The table lists band gap, density and formation energy for 13 crystals of space group P4_12_12, calculated with r2SCAN in VASP 6.6.1.

| crystal | band gap (eV) | density (g/cm³) | formation energy (eV/atom) |
|---|---|---|---|
| TiO2 | 3.763 | 1.82 | -3.223 |
| LiScO2 | 4.840 | 2.70 | -3.107 |
| SiO2 | 6.333 | 2.31 | -3.051 |
| LiAlO2 | 5.544 | 2.64 | -3.022 |
| PbF2 | 4.723 | 7.69 | -2.533 |
| GeO2 | 4.135 | 3.94 | -1.770 |
| TeO2 | 3.422 | 5.92 | -1.126 |
| GeS2 | 2.122 | 3.17 | -0.350 |
| GeSe2 | 1.363 | 4.57 | -0.248 |
| ZnP4 | 1.167 | 3.45 | -0.149 |
| CdP4 | 1.350 | 3.81 | -0.133 |
| SiTe2 | 0.947 | 4.59 | -0.022 |
| GeTe2 | 0.616 | 5.17 | 0.015 |

As the band gap rises, the formation energy mostly falls. LiAlO2 is an exception: its band gap is larger than that of TiO2 (5.544 eV against 3.763 eV), yet its formation energy is higher (-3.022 eV/atom against -3.223 eV/atom). At 6.333 eV, the band gap of SiO2 is the largest band gap in the table. At 0.616 eV, that of GeTe2 is the smallest band gap.